Here are 8 crystals of space group C2 with their volume per atom and density. None of these numbers were measured. They come from PET-OMat-S calculations run in UPET 0.3.1. The mean atomic mass is bookkeeping. It follows from the formula of each crystal.

```
crystal,volume per atom (Å³),density (g/cm³),mean atomic mass (u)
YSc2Al3N6,10.653,4.5,28.7
YSc2Ga3N6,11.304,5.8,39.3
YSc2B3N6,13.336,3.1,24.6
Si4C,15.643,2.6,24.9
MgGePb2N4,15.774,7.5,70.9
Ag6TeSCl2,24.695,5.9,87.8
In2TeS2,26.417,5.3,84.3
Al2GaIn5Se8,27.695,5.0,83.1
```

Sort the crystals by mean atomic mass, and the volume per atom mostly climbs along with it. Not every crystal fits. YSc2Al3N6 has a higher mean atomic mass than YSc2B3N6, 28.7 u against 24.6 u. Yet its volume per atom is smaller, 10.653 Å³ against 13.336 Å³. On average, the volume per atom is 12.767 Å³ for the 4 crystals that contain nitrogen, and 23.613 Å³ for the others. At the top for volume per atom stands Al2GaIn5Se8, with 27.695 Å³. At the bottom stands YSc2Al3N6, with 10.653 Å³. The series YSc2B3N6 13.336 Å³, YSc2Al3N6 10.653 Å³, YSc2Ga3N6 11.304 Å³ swaps one element for the next one down its group. The volume per atom goes up at some steps and down at others.